## Maximum atomic spin moment, density of states near the Fermi level and change in volume per atom across a set of point defects in crystals that contain vanadium

The table lists 13 point defects in crystals that contain vanadium together with their maximum atomic spin moment, density of states near the Fermi level and change in volume per atom, as calculated with PBE+D3(BJ) in VASP.

| crystal | crystal structure | defect | max. spin moment of an atom (μB) | DOS within 0.4 eV of the Fermi level (states/eV per atom) | change in volume (%) |
|---|---|---|---|---|---|
| VReS4 | P-6m2 | 25% Sb | 0.4 | 0.42 | 9.5 |
| VBiC2 | P3m1 | 25% Zr | 0.0 | 0.40 | 5.9 |
| V2SeS3 | P3m1 | Te-doped, cell of 24 atoms | 0.8 | 0.51 | 3.8 |
| VMoTe2S2 | P-6m2 | In-doped, cell of 24 atoms | 0.8 | 0.60 | 3.7 |
| VW3S8 | P-6m2 | 11.1% Bi | 0.7 | 0.24 | 3.6 |
| VSbS4 | P-6m2 | Hf-doped, cell of 24 atoms | 1.0 | 0.45 | 3.0 |
| VSbSe4 | P-6m2 | 25% Cl | 1.0 | 0.33 | 1.1 |
| VMoS4 | P-3m1 | 16.7% Al | 0.7 | 0.31 | 1.0 |
| VW2MoS8 | Pmm2 | Nb-doped, cell of 24 atoms | 0.0 | 0.31 | 0.9 |
| VMo3Te2S6 | P3m1 | Br-doped, cell of 36 atoms | 0.6 | 0.38 | 0.7 |
| VWO4 | P-6m2 | N-doped, cell of 24 atoms | 0.7 | 0.24 | 0.2 |
| VSe2 | CdI2 type | As-doped, cell of 27 atoms | 0.6 | 0.65 | -1.4 |
| VBiS4 | P-6m2 | Sn-doped, cell of 24 atoms | 0.6 | 0.65 | -3.5 |

Knowing the maximum atomic spin moment of a crystal in this table tells us little about its density of states near the Fermi level. Splitting the table, we find a mean density of states near the Fermi level of 0.26 states/eV per atom for the 3 crystals that contain tungsten and 0.47 states/eV per atom for the others.